Calculated distance to the site's neighbours, substitution energy and change in volume per atom of point defects in crystals that contain nitrogen

For 6 point defects in crystals that contain nitrogen, we calculated distance to the site's neighbours, substitution energy and change in volume per atom with SevenNet-0, using SevenNet. The results are given in the following table.

| crystal | crystal structure | defect | mean distance to neighbours (Å) | substitution energy (eV) | change in volume (%) |
|---|---|---|---|---|---|
| ZrN | rock salt | P-doped, cell of 32 atoms | 2.4562 | 2.5 | 2.98 |
| Ge3Sn3N8 | R3 | S-doped, cell of 28 atoms | 2.4080 | 0.8 | 3.80 |
| ZrHf3N4 | Pm-3m | O-doped, cell of 32 atoms | 2.3867 | −1.0 | 0.43 |
| TaNb5N6 | Pmm2 | F-doped, cell of 24 atoms | 2.3659 | 0.3 | 0.88 |
| YSc2N3 | P-3m1 | Zr-doped, cell of 24 atoms | 2.2799 | 0.1 | 0.37 |
| NbNO | P2_1/c | F-doped, cell of 24 atoms | 2.2236 | −0.5 | 0.41 |

When the crystals are compared pairwise, the one with the higher substitution energy mostly has the larger change in volume per atom too. Against this trend, Zr-doped YSc2N3 has a higher substitution energy than O-doped ZrHf3N4 (0.1 eV versus −1.0 eV), and still the change in volume per atom of Zr-doped YSc2N3 is smaller: 0.37 % against 0.43 %. Among these crystals, P-doped ZrN has the highest substitution energy (2.5 eV), while O-doped ZrHf3N4 has the lowest (−1.0 eV). The defects are treated as neutral. Atoms added or removed are exchanged with the pure elements, and the energies are given on that basis.